**Work function and density of states near the Fermi level of films that contain hafnium**

Here we have calculated the work function and density of states near the Fermi level for 6 films that contain hafnium, using PBE as the method and GPAW 26.7.0 as the program, and collected the results in a table. It is important to know that the atomic positions and cell shapes came from an earlier relaxation with LDA.

| crystal | crystal structure | film | work function (eV) | DOS within 0.2 eV of the Fermi level (states/eV per atom) |
|---|---|---|---|---|
| HfAlAu4(110) | – | 9 Å, Hf at the surface | 4.566 | 0.43 |
| Zr2HfB6(11-20) | – | 9 Å, Hf at the surface | 4.259 | 0.46 |
| Hf2Ta3(110) | C2/m | 8.8 Å | 4.022 | 1.32 |
| HfC(110) | rock salt | 9.7 Å | 3.472 | 0.31 |
| Hf2Ti3Si5(010) | – | 10 Å, Hf at the surface | 3.430 | 0.57 |
| HfTiN2(110) | P4/mmm | 8.7 Å | 2.236 | 0.45 |

Sorting the table by work function leaves the values of density of states near the Fermi level in no recognisable order, so the two appear unrelated in this set.